Computed gap between filled and empty levels and maximum shift of a host atom across point defects in crystals that contain selenium

The table below lists the gap between filled and empty levels and maximum shift of a host atom of 8 point defects in crystals that contain selenium, all calculated with PBE+D3(BJ) in GPAW 26.7.0.

| crystal | crystal structure | defect | gap between filled and empty levels (eV) | max. shift of a host atom (Å) |
|---|---|---|---|---|
| SnSeS | P3m1 | Se-on-Sn antisite (site 1 of 2), cell of 24 atoms | 0.638 | 0.04 |
| Mo2Se3S | P3m1 | S vacancy, cell of 23 atoms | 0.073 | 0.04 |
| WMoTe2Se2 | P3m1 | Te-on-Se antisite (next to 3 Mo), cell of 24 atoms | 0.576 | 0.05 |
| Mo4Te2Se3S3 | Pm | Se vacancy (site 2 of 3), cell of 23 atoms | 0.136 | 0.07 |
| Mo4Se7S | Pm | Se vacancy (site 2 of 7), cell of 23 atoms | 0.278 | 0.08 |
| Ga2SeS | P-3m1 | Li interstitial, cell of 49 atoms | 0.000 | 0.09 |
| Ga8Te2Se5S | Pm | Se vacancy (site 2 of 5), cell of 31 atoms | 0.217 | 0.45 |
| ZrSnSe2S2 | Pm | O interstitial, cell of 25 atoms | 0.318 | 1.32 |

Grouping the crystals gives the following means for the maximum shift of a host atom: 0.06 Å for the 4 that contain molybdenum, and 0.48 Å for the remainder. Knowing the gap between filled and empty levels of a crystal here tells you little about its maximum shift of a host atom, since the two show no clear connection.